We ran PBE calculations in VASP on 11 crystals that contain oxygen and collected their density of states near the Fermi level and mean nearest-neighbour distance in the table below.

```
crystal             DOS within 0.2 eV of the Fermi level (states/eV per atom)  mean nearest-neighbour distance (Å)
Cd2TeO (P3m1)                                                           0.254                                 2.39
InAgO2 (P4/mmm)                                                         0.220                                 2.22
Sr2ZrNbO6 (I4/m)                                                        0.245                                 2.17
SrCaHfRuO6 (F-43m)                                                      0.262                                 2.16
Sr2TiMoO6 (I4/m)                                                        0.338                                 2.14
Cd2CuSnO4 (P4mm)                                                        0.150                                 2.13
Mn2CuO3 (I4/mmm)                                                        0.438                                 2.12
CrHg2O4 (I4/mmm)                                                        0.331                                 2.08
IrRuO3 (R3c)                                                            0.442                                 2.06
SrCu2O3 (Cmmm)                                                          0.322                                 2.04
MgCu2O3 (Imm2)                                                          0.794                                 1.97
```

The highest density of states near the Fermi level belongs to MgCu2O3, with 0.794 states/eV per atom, and the lowest density of states near the Fermi level to Cd2CuSnO4, with 0.150 states/eV per atom. If you sort by density of states near the Fermi level, you will see the mean nearest-neighbour distance fall as the density of states near the Fermi level rises for most of the crystals, though not for every one. An exception to watch for is Cd2TeO. Its density of states near the Fermi level of 0.254 states/eV per atom is above the 0.150 states/eV per atom of Cd2CuSnO4, and still its mean nearest-neighbour distance (2.39 Å) is larger than that of Cd2CuSnO4 (2.13 Å).